### Calculated volume per atom, formation energy and density for crystals of space group Pmm2

Using VASP with PBE, we computed the volume per atom, formation energy and density of 7 crystals of space group Pmm2. The table gives the values. The mean atomic mass needed no calculation beyond the formula.

```json
[
  {"crystal": "Hf3SnO8", "volume per atom (Å³)": 11.4, "formation energy (eV/atom)": -3.00, "density (g/cm³)": 9.46, "mean atomic mass (u)": 65.18},
  {"crystal": "Nb3Co3Ru5Mo", "volume per atom (Å³)": 14.1, "formation energy (eV/atom)": -0.10, "density (g/cm³)": 10.38, "mean atomic mass (u)": 88.07},
  {"crystal": "AgIrW2", "volume per atom (Å³)": 15.7, "formation energy (eV/atom)": 0.24, "density (g/cm³)": 17.68, "mean atomic mass (u)": 166.94},
  {"crystal": "InBSbP", "volume per atom (Å³)": 22.0, "formation energy (eV/atom)": 0.18, "density (g/cm³)": 5.25, "mean atomic mass (u)": 69.59},
  {"crystal": "AlGaBiSb", "volume per atom (Å³)": 31.8, "formation energy (eV/atom)": -0.05, "density (g/cm³)": 5.59, "mean atomic mass (u)": 106.86},
  {"crystal": "SiSn2Pb", "volume per atom (Å³)": 34.0, "formation energy (eV/atom)": 0.23, "density (g/cm³)": 5.78, "mean atomic mass (u)": 118.18},
  {"crystal": "Cs2Pb2I3Br3", "volume per atom (Å³)": 48.0, "formation energy (eV/atom)": -1.26, "density (g/cm³)": 4.50, "mean atomic mass (u)": 130.06}
]
```

The largest volume per atom in the table was found for Cs2Pb2I3Br3, at 48.0 Å³. The smallest volume per atom was that of Hf3SnO8, at 11.4 Å³. The volume per atom and the density mostly moved in opposite directions: where the volume per atom was larger, the density was usually lower. An exception to this was found in AgIrW2 compared with Hf3SnO8: 15.7 Å³ against 11.4 Å³ for the volume per atom, which is larger for AgIrW2, but 17.68 g/cm³ against 9.46 g/cm³ for the density, which is higher for AgIrW2. For AgIrW2 the volume per atom was larger than for Hf3SnO8, yet the density was higher. This followed from the mean atomic mass, which was 166.94 u for AgIrW2 and 65.18 u for Hf3SnO8.